**Calculated minimum direct gaps for crystals that contain hydrogen**

Let's look at 17 crystals that contain hydrogen. We use VASP with HSE06 to calculate their minimum direct gaps, and the table sums them up. We take the crystal structures as relaxed beforehand with PBE+D3(BJ), and compute everything here on top of them. We work out the mean atomic mass from the formula, so it isn't a result of the calculations.

```
crystal    structure  minimum direct gap (eV)  mean atomic mass (u)
CdH2O2          P3m1                     3.47                  29.3
NaBH4O4       P2_1/c                     7.00                  10.2
AuHO            Aem2                     1.47                  71.3
AuBiH4O4        P2/m                     3.73                  47.4
Ga3P3H2          R3m                     2.29                  38.0
KLiH2O2           C2                     5.15                  13.3
Mg3H4Se5       P-3m1                     3.54                  39.3
MgZnH4O4        C2/m                     5.31                  15.8
MgH2O2         P-3m1                     6.41                  11.7
ZrP2H2O6       P-3m1                     6.08                  22.8
KCuH2O2           C2                     4.46                  22.8
ZrSb2H2O6      P-3m1                     4.98                  39.3
CdH2O2         P-3m1                     3.75                  29.3
CuH4C5SN3       P2_1                     2.55                  14.4
MgB2H8         P-3m1                     6.15                   4.9
HfSb2H2O6      P-3m1                     4.79                  47.3
CuHClF           R3m                     2.94                  29.8
```

Of all these crystals, AuHO shows the smallest minimum direct gap at 1.47 eV, while NaBH4O4 reaches 7.00 eV, the largest minimum direct gap here. The table shows a clear tendency. Crystals whose mean atomic mass is higher mostly have a minimum direct gap that is smaller. One exception shows up with ZrSb2H2O6 and CuH4C5SN3: ZrSb2H2O6 has the higher mean atomic mass (39.3 u against 14.4 u), and still its minimum direct gap is larger, 4.98 eV against 2.55 eV. HfSb2H2O6 and CdH2O2 (P3m1) break the pattern too: HfSb2H2O6 has the higher mean atomic mass (47.3 u against 29.3 u), yet its minimum direct gap is larger, 4.79 eV against 3.47 eV.